For 8 crystals that contain antimony, density, volume per atom and formation energy were computed with PBEsol, using VASP, and are collected below. For reference, the mean atomic mass is read off the formula rather than calculated.

| crystal | structure | density (g/cm³) | volume per atom (Å³) | formation energy (eV/atom) | mean atomic mass (u) |
|---|---|---|---|---|---|
| GaB3Sb2As2 | P3m1 | 5.734 | 17.94 | 0.2140 | 61.94 |
| Zn4Sb2S | P4/mmm | 5.790 | 22.01 | 0.1426 | 76.73 |
| GaIn2Sb3 | P-3m1 | 7.068 | 26.02 | 0.0195 | 110.77 |
| In4Sb3P | Amm2 | 5.515 | 32.20 | -0.0698 | 106.94 |
| Al2In6Sb7As | Cm | 5.364 | 32.31 | -0.0963 | 104.38 |
| Ga4Sb3P | P-43m | 5.336 | 26.26 | -0.1450 | 84.39 |
| Al2Ga5Sb4As3 | R3m | 5.049 | 26.18 | -0.1872 | 79.60 |
| Al2Ga2SbAsP2 | P-4 | 4.112 | 22.82 | -0.3371 | 56.51 |

There is a general tendency for a larger volume per atom to come with a higher mean atomic mass. An exception is Al2In6Sb7As against GaIn2Sb3. Its volume per atom is larger (32.31 Å³ against 26.02 Å³), yet its mean atomic mass is lower (104.38 u against 110.77 u). Of all entries, Al2In6Sb7As comes out with the largest volume per atom (32.31 Å³) and GaB3Sb2As2 with the smallest volume per atom (17.94 Å³).